Calculated volume per atom and minimum optical phonon frequency of crystals of space group R3m

This table reports calculated volume per atom and minimum optical phonon frequency for 14 crystals of space group R3m. The calculations were made with SevenNet-0 in SevenNet 0.13.0. The mean atomic mass in the table is not a result of the calculations but follows from the chemical formula.

\begin{tabular}{lrrr}
\hline
crystal & mean atomic mass (u) & volume per atom (Å³) & min. optical phonon at Γ (cm⁻¹) \\
\hline
TiCrCN & 31 & 9.1 & -106 \\
Li2V3MnO8 & 25 & 10.9 & -175 \\
Hf2GeN4 & 69 & 12.4 & 41 \\
Ga4InN5 & 46 & 12.6 & 67 \\
GeSn2N4 & 52 & 12.6 & 85 \\
CaZrO2F2 & 34 & 12.8 & 136 \\
BaSrHf2O6 & 68 & 14.5 & -105 \\
BaSnO2F2 & 54 & 15.3 & 64 \\
Si4Ge2SnC3 & 41 & 15.4 & 50 \\
TiMoGe & 72 & 18.0 & 139 \\
Zn4PbS5 & 63 & 22.4 & -26 \\
CaMnS2 & 40 & 26.6 & 64 \\
Cd3PbS4 & 84 & 28.2 & 14 \\
K5AuSeC & 60 & 41.7 & 32 \\
\hline
\end{tabular}

TiMoGe has the highest minimum optical phonon frequency in the table, at 139 cm⁻¹, while Li2V3MnO8 has the lowest, at -175 cm⁻¹. Sorting the crystals by volume per atom does not bring their minimum optical phonon frequencies into any recognizable pattern. The 4 crystals that contain germanium have a mean minimum optical phonon frequency of 79 cm⁻¹, and the others one of -4 cm⁻¹.

The phonon frequencies are tabulated below. By the usual convention, a negative value marks an imaginary frequency, which indicates that the structure is not stable in this arrangement.